# Computed shear modulus, elastic constant C33 and volume per atom of crystals of space group R3m that contain phosphorus

Using tblite and GFN1-xTB, the shear modulus, elastic constant C33 and volume per atom were calculated for 11 crystals of space group R3m that contain phosphorus. The results are tabulated below.

```
crystal     shear modulus (GPa)  C33 (GPa)  volume per atom (Å³)
Al2In3P5                     28      118.3                24.445
AlB3P2N2                     96      371.1                10.486
Al4As3P                      30      123.7                21.561
Al7AsP6                      36      133.6                21.479
Ga2In3P5                     30      132.9                24.610
Al3Ga2As4P                   31      117.4                22.340
Al3In2P5                     30      126.1                23.375
GaInP2                       33      135.0                24.119
Al4GaP5                      38      135.0                21.621
B5P3N2                      150      533.3                 9.595
B4SbAs2P                    115      336.5                13.601
```

The largest volume per atom in the table belongs to Ga2In3P5 (24.610 Å³), and the smallest to B5P3N2 (9.595 Å³). Taken as a whole, the entries with a larger volume per atom show a lower shear modulus in most cases. GaInP2 and Al4As3P run counter to this tendency. GaInP2 has the larger volume per atom of the two, 24.119 Å³ against 21.561 Å³, but a higher shear modulus, 33 GPa against 30 GPa. The 3 crystals that contain boron have a mean volume per atom of 11.227 Å³, compared with 22.944 Å³ for the others.